Iridium vacancies: calculated density of states near the Fermi level and defect formation energy

In this example we consider 11 iridium vacancies. For each of them the density of states near the Fermi level and defect formation energy were calculated at the PBE level using GPAW, and the results are collected in the following table.

```
crystal	crystal structure	defect	DOS within 0.4 eV of the Fermi level (states/eV per atom)	defect formation energy (eV)
Al4CuIrRu2	Pmmm	Ir vacancy, cell of 31 atoms	0.326	1.8
ZnIr2Si2	P-3m1	Ir vacancy, cell of 29 atoms	0.350	1.6
LiAl2Ir	Heusler	Ir vacancy, cell of 31 atoms	0.354	3.1
Ir2RuWO8	Cmmm	Ir vacancy, cell of 23 atoms	0.390	0.5
IrTe2	Pa-3	Ir vacancy, cell of 23 atoms	0.518	-0.7
KIr4O8	I4/m	Ir vacancy, cell of 25 atoms	0.563	0.9
IrO2	P4_2/mnm	Ir vacancy, cell of 23 atoms	0.570	2.7
CuIr2S4	spinel	Ir vacancy, cell of 27 atoms	0.582	2.2
Ag2AuIr	Pmm2	Ir vacancy, cell of 31 atoms	0.658	-0.2
Mn2FeIr	Heusler	Ir vacancy, cell of 31 atoms	1.020	2.2
Co2Ir	Immm	Ir vacancy, +4.5% biaxial strain in the (010) plane, cell of 23 atoms	1.542	2.2
```

Knowing the defect formation energy of a crystal in this table does not allow a reliable guess at its density of states near the Fermi level. The defect formation energy ranges from −0.7 eV for the Ir vacancy in IrTe2 to 3.1 eV for the Ir vacancy in LiAl2Ir.